Calculated volume per atom, formation energy and maximum zone-centre phonon frequency without LO shift of crystals that contain phosphorus

Here we compare 16 crystals that contain phosphorus. For each one the table gives the volume per atom, formation energy and maximum zone-centre phonon frequency without LO shift. The values come from SevenNet-l3i5+D3(BJ) calculations in SevenNet.

| crystal | volume per atom (Å³) | formation energy (eV/atom) | max. phonon at Γ, no LO shift (cm⁻¹) |
|---|---|---|---|
| SiPbP2 (P3m1) | 24.711 | 0.058 | 505.1 |
| SiGe2P3 (Cm) | 19.926 | −0.052 | 465.4 |
| AlIn3Sb2P2 (R3m) | 28.406 | −0.088 | 327.6 |
| In7As3P3N (Imm2) | 24.917 | −0.100 | 384.1 |
| P2S5 (Fdd2) | 24.331 | −0.185 | 792.5 |
| Al4SbAs2P (Amm2) | 23.689 | −0.338 | 383.3 |
| GaP (wurtzite) | 20.205 | −0.395 | 345.8 |
| Al3In2P5 (R3m) | 22.103 | −0.399 | 425.3 |
| InBiPCl (R3m) | 27.098 | −0.406 | 241.0 |
| Al4As3P (P3m1) | 22.025 | −0.470 | 418.7 |
| Al2AsP (R3m) | 21.352 | −0.517 | 421.0 |
| Mg2PCl (R3m) | 23.879 | −0.905 | 460.7 |
| HfRhP (half-Heusler) | 17.049 | −0.948 | 247.9 |
| ScPdP (half-Heusler) | 18.267 | −0.976 | 221.6 |
| TaNbP2 (Imm2) | 15.540 | −1.053 | 342.1 |
| Al2AsPO8 (P222) | 14.696 | −1.987 | 1057.5 |

The formation energy and the volume per atom tend to rise together. A higher formation energy usually goes with a larger volume per atom. InBiPCl has a formation energy of −0.406 eV/atom and a volume per atom of 27.098 Å³. SiGe2P3 has a higher formation energy, −0.052 eV/atom. Its volume per atom, 19.926 Å³, is nonetheless smaller. This pair goes against the trend.